**Sheets that contain sulfur: calculated energy above the bulk and layer spacing**

The table lists the energy above the bulk and layer spacing of 20 sheets that contain sulfur. All values were calculated with r2SCAN+D3(BJ) in GPAW 26.7.0.

| crystal | form | energy above the bulk (J/m²) | layer spacing (Å) |
|---|---|---|---|
| Ga2In2SeS3 | 2 layers | 0.27 | 8.081 |
| SnS2 | 2 layers | 0.29 | 5.976 |
| Ga2TeS | 2 layers | 0.29 | 8.079 |
| Sn2TeSe2S | 2 layers | 0.29 | 6.390 |
| GeS2 | 2 layers | 0.30 | 5.550 |
| ScAgP2S6 | 2 layers | 0.30 | 6.452 |
| SiS2 | 3 layers | 0.30 | 5.548 |
| ZnPS3 | 2 layers | 0.31 | 6.462 |
| ZrSnSe2S2 | 2 layers | 0.31 | 6.117 |
| GeSnSe3S | 2 layers | 0.32 | 6.111 |
| SnTeS | 3 layers | 0.32 | 6.298 |
| Hf2SeS3 | 3 layers | 0.33 | 6.002 |
| CdSnS2 | 2 layers | 0.34 | 7.719 |
| Sc2Te2S | 2 layers | 0.34 | 9.895 |
| HfS2 | 3 layers | 0.34 | 5.894 |
| NbGaSe2S2 | 2 layers | 0.35 | 5.960 |
| ZrS2 | 4 layers | 0.35 | 5.855 |
| NbS2 | 4 layers | 0.45 | 6.113 |
| VS2 | 4 layers | 0.52 | 5.793 |
| MoTeS | 2 layers | 0.64 | 6.663 |

Knowing the energy above the bulk of a crystal here says little about its layer spacing.